In the following table I have gathered the mean nearest-neighbour distance and elastic constant C13 of 9 crystals of two elements, which were obtained from LDA calculations carried out in GPAW 26.7.0. It should be said that the mean atomic mass does not come from the calculations but simply from the formula of each crystal.

| crystal | mean nearest-neighbour distance (Å) | C13 (GPa) | mean atomic mass (u) |
|---|---|---|---|
| MgB2 (P6/mmm) | 1.988 | 39.54 | 15.31 |
| BP (P6_3/mmc) | 1.837 | 0.28 | 20.89 |
| BP (P-6m2) | 1.837 | -0.10 | 20.89 |
| SiGe (R-3m) | 2.378 | 38.33 | 50.36 |
| NaGe2 (CdI2 type) | 2.653 | 18.16 | 56.08 |
| Sc2Se3 (P-3m1) | 2.606 | 14.69 | 65.37 |
| LaCu2 (P6/mmm) | 2.649 | 64.26 | 88.67 |
| CdSe (wurtzite) | 2.597 | 42.65 | 95.69 |
| Hg2Pd (P4/mmm) | 2.737 | 96.63 | 169.20 |

The elastic constant C13 ranges from -0.10 GPa for BP (P-6m2), which has the lowest elastic constant C13, up to 96.63 GPa for Hg2Pd, which has the highest elastic constant C13. Crystals with a higher mean atomic mass tend to have a higher elastic constant C13 as well, although this is a general tendency and not a strict rule. One exception can be seen when comparing Sc2Se3 with MgB2. Although Sc2Se3 has the higher mean atomic mass (65.37 u against 15.31 u), its elastic constant C13 of 14.69 GPa is lower than that of MgB2, which is 39.54 GPa. The 3 crystals that contain boron have a mean elastic constant C13 of 13.24 GPa, compared with 45.79 GPa for the rest.